Listed below are 8 crystals that contain nitrogen with their mean nearest-neighbour distance, maximum zone-centre phonon frequency without LO shift, formation energy and minimum optical phonon frequency. The values were calculated in UPET 0.3.1 at the PET-OMat-S level.

```
crystal       structure  mean nearest-neighbour distance (Å)  max. phonon at Γ, no LO shift (cm⁻¹)  formation energy (eV/atom)  min. optical phonon at Γ (cm⁻¹)
LuScC3N6             Cm                                1.414                                  2105                       -0.82                              111
KCrCuN2           P-4m2                                2.153                                   516                       -0.03                               76
TiAlCN           P4/mmm                                2.112                                   595                       -0.87                              178
Zn4Si2GeSnN8         P1                                1.858                                   822                       -0.47                              117
V3In3N8             P-6                                1.865                                   879                       -0.23                             -152
Nb3MoCN3           Pmm2                                2.180                                   649                       -0.67                             -138
Ta5WC2N4             Cm                                2.085                                   750                       -0.82                              133
V7WN8             P-3m1                                2.081                                   683                       -1.01                               55
```

Where the mean nearest-neighbour distance was larger, the maximum zone-centre phonon frequency without LO shift was usually lower. The tendency did not hold for V3In3N8 and Zn4Si2GeSnN8. V3In3N8 had a mean nearest-neighbour distance of 1.865 Å and a maximum zone-centre phonon frequency without LO shift of 879 cm⁻¹, while Zn4Si2GeSnN8 had 1.858 Å and 822 cm⁻¹, so the larger mean nearest-neighbour distance came with the higher maximum zone-centre phonon frequency without LO shift. Of the crystals in the table, LuScC3N6 had the highest maximum zone-centre phonon frequency without LO shift, at 2105 cm⁻¹, and KCrCuN2 the lowest, at 516 cm⁻¹. Imaginary phonon frequencies were written as negative numbers in the table. Where they appeared, the structure was taken to be unstable in the given form.